This table gives Poisson's ratio, Young's modulus and Debye temperature for 8 crystals that contain zirconium. None of these values are measured. They come from PET-OMat-S calculations carried out in UPET.

```
crystal,structure,Poisson's ratio,Young's modulus (GPa),elastic Debye temperature (K)
Zr3N4,Fd-3m,0.32,210.00,520.3
ZrHfTi2Si6Ge2,C2,0.22,210.84,501.2
ZrHf2Ti2N5,R3m,0.26,363.92,587.1
LaZrHf2,Pmm2,0.28,84.35,209.0
Zr2FeCu3,R-3m,0.34,115.48,315.3
ZrSi3Ge2N8,R-3m,0.20,386.63,855.7
Zr3Hf3C2N4,Pm,0.24,370.45,552.4
ZrSiO4,C2,0.29,73.43,398.2
```

The Poisson's ratio ranges from 0.20 for ZrSi3Ge2N8 to 0.34 for Zr2FeCu3. Crystals with a higher Poisson's ratio mostly have a lower Young's modulus, though this is a tendency and not a strict rule.

Zr3N4 and LaZrHf2 go against this trend. Zr3N4 has the higher Poisson's ratio of the two (0.32 against 0.28), yet its Young's modulus (210.00 GPa) is higher than that of LaZrHf2 (84.35 GPa). The mean Poisson's ratio is 0.24 for the 3 crystals that contain silicon and 0.29 for all others. These results do not establish that every crystal listed can be made. Some exist only as computed structures.